**On the density and volume per atom of crystals of space group Immm**

The following table gathers calculated density and volume per atom for 6 crystals of space group Immm. The calculations were performed in VASP at the PBE level. It should be borne in mind that the mean atomic mass follows from the formula rather than from the calculations.

```
crystal  mean atomic mass (u)  density (g/cm³)  volume per atom (Å³)
Y2Be2N                     42             4.52                 15.41
Si6As                      35             3.06                 18.86
Sn2TeO3                    69             6.08                 18.79
Al7Co8                     44             6.10                 11.98
Hf2H5                      52             7.63                 11.26
SnTe                      123             6.21                 32.92
```

The density ranges from 3.06 g/cm³ for Si6As to 7.63 g/cm³ for Hf2H5. On the whole, crystals with a higher mean atomic mass also have a higher density, though the tendency is not without exceptions.

Compare Sn2TeO3 with Al7Co8: the mean atomic mass is higher for Sn2TeO3 (69 u, against 44 u), whereas the density is lower (6.08 g/cm³, against 6.10 g/cm³). For any crystal, the density follows from two quantities alone: the mean atomic mass and the volume per atom. The former in u divided by the latter in Å³, times 1.6605, yields g/cm³.